Calculations with RPBE in VASP were carried out for 13 crystals that contain magnesium. The table gives the resulting mean nearest-neighbour distance, density and band gap.

<table>
<tr><th>crystal</th><th>structure</th><th>mean nearest-neighbour distance (Å)</th><th>density (g/cm³)</th><th>band gap (eV)</th></tr>
<tr><td>Li2MgBi</td><td>P4/mmm</td><td>3.1344</td><td>4.63</td><td>0.00</td></tr>
<tr><td>MgO2</td><td>fluorite</td><td>2.1722</td><td>2.96</td><td>0.00</td></tr>
<tr><td>Mg3ZnS4</td><td>Pm-3m</td><td>2.6231</td><td>3.07</td><td>0.19</td></tr>
<tr><td>MgSiSbN</td><td>P3m1</td><td>2.0676</td><td>3.77</td><td>0.21</td></tr>
<tr><td>MgHgSe2</td><td>P3m1</td><td>2.6662</td><td>5.31</td><td>0.30</td></tr>
<tr><td>Mg2Si</td><td>antifluorite</td><td>2.7759</td><td>1.93</td><td>0.27</td></tr>
<tr><td>Li4Mg3Bi</td><td>Im-3m</td><td>3.0247</td><td>3.02</td><td>0.00</td></tr>
<tr><td>BaMg2As2</td><td>P-3m1</td><td>2.8748</td><td>3.92</td><td>1.15</td></tr>
<tr><td>LiMg</td><td>CsCl type</td><td>3.0088</td><td>1.24</td><td>0.00</td></tr>
<tr><td>MgO</td><td>zinc blende</td><td>2.0133</td><td>2.66</td><td>3.46</td></tr>
<tr><td>MgO2</td><td>R-3m</td><td>1.7120</td><td>2.92</td><td>2.27</td></tr>
<tr><td>MgGeO3</td><td>R-3</td><td>1.9456</td><td>4.62</td><td>3.39</td></tr>
<tr><td>Li4MgBi3</td><td>I4/mmm</td><td>3.2067</td><td>5.86</td><td>0.00</td></tr>
</table>

- Averaged over the 4 crystals that contain oxygen, the band gap is 2.28 eV. For the others, the average is 0.24 eV.
- There is a general tendency for the band gap to be smaller in crystals with a larger mean nearest-neighbour distance.
- Not every pair follows the trend, however. BaMg2As2 has a larger mean nearest-neighbour distance than MgO2 (fluorite), with 2.8748 Å compared with 2.1722 Å, but its band gap of 1.15 eV is larger than the 0.00 eV of MgO2 (fluorite).